The bulk modulus and elastic constant C44 of 20 crystals that contain aluminium were calculated with GPAW 26.7.0 at the PBEsol level and are collected in the table. The mean atomic mass is not a calculated result but follows from the formula.

```
crystal,structure,bulk modulus (GPa),C44 (GPa),mean atomic mass (u)
AlGa2Bi3,I-4m2,43.08,27,132.2
AlAgTe2,I-42d,50.70,24,97.5
AlInBiP,P3m1,53.17,19,95.4
AlGa2Sb3,I-4m2,53.49,39,88.6
Al2PtMo,P4/mmm,193.11,115,86.2
Al2Pt,antifluorite,138.19,46,83.0
Al2GaSb3,I-4m2,53.91,38,81.5
Al2CuIr,P4/mmm,179.94,118,77.4
NbAlCoRu,P4mm,216.33,76,70.0
Y6AlGaC2,Fm-3m,83.75,62,65.4
HfAl3,Cu3Au type,110.91,78,64.9
AlGaCu,half-Heusler,100.30,57,53.4
Al2Ru,P4/mmm,140.94,75,51.7
LiMg2AlSe4,I-42m,43.29,24,49.8
V2Al,I4/mmm,158.88,124,43.0
AlInO3,cubic perovskite,195.08,95,38.0
YVAl6,I4mm,97.17,78,37.7
AlP,Pa-3,86.74,51,29.0
AlP,rock salt,108.88,39,29.0
Al2CS,R3m,98.43,42,24.5
```

Crystals with a higher elastic constant C44 tend to have a higher bulk modulus as well. The tendency does not hold for Y6AlGaC2 against AlP (rock salt): the elastic constant C44 is higher for Y6AlGaC2 (62 GPa against 39 GPa), whereas its bulk modulus is lower (83.75 GPa against 108.88 GPa). Averaged over the 3 crystals that contain phosphorus, the elastic constant C44 is 36 GPa. For the others it is 66 GPa.